## Values of band gap, formation energy, density and mean nearest-neighbour distance in crystals that contain gallium

For 6 crystals that contain gallium I have put together the band gap, formation energy, density and mean nearest-neighbour distance below. None of these numbers are measured. They come from r2SCAN calculations run in the unnamed plane-wave code.

```
crystal,structure,band gap (eV),formation energy (eV/atom),density (g/cm³),mean nearest-neighbour distance (Å)
GaIn5N6,P3m1,0.2,-0.148,6.763,2.1026
Al4Ga2SbAs3P2,P1,1.5,-0.533,3.954,2.4163
Ga2SbP,F-43m,0.0,-0.289,4.965,2.4545
GaCu6Sn,P-6m2,0.0,-0.016,9.012,2.5800
Sc2Ta2GaAs,F222,0.0,-0.602,9.161,2.7163
GaIn4Bi3As2,I-4m2,0.0,-0.142,6.587,2.7501
```

As a rough guide, the crystals whose band gap is larger are mostly the ones whose mean nearest-neighbour distance is smaller. The tendency does not hold for Al4Ga2SbAs3P2 and GaIn5N6. Although Al4Ga2SbAs3P2 has a larger band gap (1.5 eV against 0.2 eV), its mean nearest-neighbour distance (2.4163 Å) is larger than that of GaIn5N6 (2.1026 Å). The mean nearest-neighbour distance ranges from 2.1026 Å for GaIn5N6 up to 2.7501 Å for GaIn4Bi3As2.